**Calculated cohesive energies of crystals with the zinc-blende structure**

We calculated the cohesive energies of 11 crystals with the zinc-blende structure. The method was PBEsol, and the program was VASP 6.6.1. The results are in the table. The crystal structures had been relaxed with r2SCAN before these calculations. Unlike the other columns, the mean atomic mass was not computed. It was derived from the formula.

```
crystal	mean atomic mass (u)	cohesive energy (eV/atom)
BP	20.9	5.73
AlP	29.0	4.44
BAs	42.9	5.07
GaP	50.3	3.89
AlAs	51.0	4.05
MgSe	51.6	3.57
CaSe	59.5	4.29
GaAs	72.3	3.55
InP	72.9	3.53
AlSb	74.4	3.58
ZnTe	96.5	2.60
```

We saw a tendency in the table. Where the cohesive energy was higher, the mean atomic mass was mostly lower. CaSe went against this. Its cohesive energy was higher than that of GaP (4.29 eV/atom against 3.89 eV/atom). Yet its mean atomic mass was higher: 59.5 u against 50.3 u.